The band gap, density and mean nearest-neighbour distance of 8 crystals that contain antimony were computed in VASP at the r2SCAN+D4 level and are listed here.

```
crystal       structure  band gap (eV)  density (g/cm³)  mean nearest-neighbour distance (Å)
BSb         zinc blende           0.85            6.124                                 2.27
InB3Sb4           P-43m           0.00            6.003                                 2.40
Ga2InSb3         P6_3mc           0.00            5.598                                 2.68
BiSbS3              R3m           0.82            5.593                                 2.73
Sb2TeS2             R3m           0.84            5.362                                 2.82
Sb4Te2Se3S           Pm           0.56            5.874                                 2.87
Mg2SbTe2       P6_3/mmc           0.00            5.000                                 2.87
BiSbTe3            P2/m           0.51            6.922                                 3.05
```

BiSbTe3 has the highest density, 6.922 g/cm³, while Mg2SbTe2 has the lowest, 5.000 g/cm³. Sorting by the mean nearest-neighbour distance leaves the density without a clear pattern.